We ran rigid-ion Morse calculations in LAMMPS for 8 crystals that contain oxygen. The table shows the resulting Debye temperature and longitudinal speed of sound. The mean atomic mass does not come from the calculations. You can get it from the formula alone.

\begin{tabular}{lrrrr}
\hline
crystal & structure & elastic Debye temperature (K) & longitudinal speed of sound (km/s) & mean atomic mass (u) \\
\hline
SiGe3O8 & P2/m & 833 & 9.4 & 31.16 \\
MnSiO3 & R-3 & 558 & 7.3 & 26.20 \\
BaSrZn2O4 & Amm2 & 348 & 4.9 & 52.46 \\
MgO & wurtzite & 466 & 7.4 & 20.15 \\
TiSi2GeO8 & Immm & 851 & 9.9 & 25.39 \\
Zr3GeO8 & Cmmm & 697 & 8.9 & 39.52 \\
ZnO & wurtzite & 385 & 5.9 & 40.69 \\
BaSrZr2O6 & P4/mmm & 571 & 7.4 & 50.34 \\
\hline
\end{tabular}

- Of all crystals in the table, TiSi2GeO8 has the highest longitudinal speed of sound (9.9 km/s). BaSrZn2O4 has the lowest longitudinal speed of sound (4.9 km/s).
- Compare the longitudinal speed of sound and Debye temperature columns. Mostly, where the longitudinal speed of sound is higher, the Debye temperature is higher too.
- Not all crystals follow it. MgO has a higher longitudinal speed of sound than MnSiO3, 7.4 km/s versus 7.3 km/s. Its Debye temperature, however, is lower: 466 K versus 558 K.
- The mean longitudinal speed of sound is 9.4 km/s for the 3 crystals that contain germanium. It is 6.6 km/s for the remaining crystals.